The table below lists the density, formation energy and band gap of 13 crystals that contain oxygen. All values were calculated with AM05 in SIESTA.

| crystal | structure | density (g/cm³) | formation energy (eV/atom) | band gap (eV) |
|---|---|---|---|---|
| MgTi2O5 | Cmcm | 3.6 | -3.1486 | 2.8 |
| TiSnPb2O6 | Fm-3m | 8.6 | -1.8345 | 2.5 |
| Sr2ZrSnS2O4 | I4/m | 5.0 | -2.2370 | 2.2 |
| AlGaCu2O4 | P-3m1 | 5.7 | -1.7109 | 1.3 |
| ZnSnO3 | R-3 | 6.7 | -1.4793 | 1.3 |
| Mg2ZrSnO6 | P4/mmm | 4.4 | -2.0292 | 0.9 |
| HfGeO4 | P-4m2 | 8.3 | -2.3740 | 0.9 |
| Cd2SiSnO6 | R3 | 6.7 | -1.5986 | 0.7 |
| ZnBe3SeO3 | Pm | 4.2 | -1.7431 | 0.7 |
| Zn3Cd2O5 | Imm2 | 6.2 | -1.2597 | 0.2 |
| WO2 | rutile | 10.9 | -1.8938 | 0.0 |
| ZnCd3O4 | Cmmm | 7.9 | -1.1489 | 0.0 |
| VPO3 | R3m | 3.5 | -1.7275 | 0.0 |

Of the crystals in the table, WO2 has the highest density, 10.9 g/cm³, and VPO3 has the lowest, 3.5 g/cm³. We find no clear connection between formation energy and density among these crystals.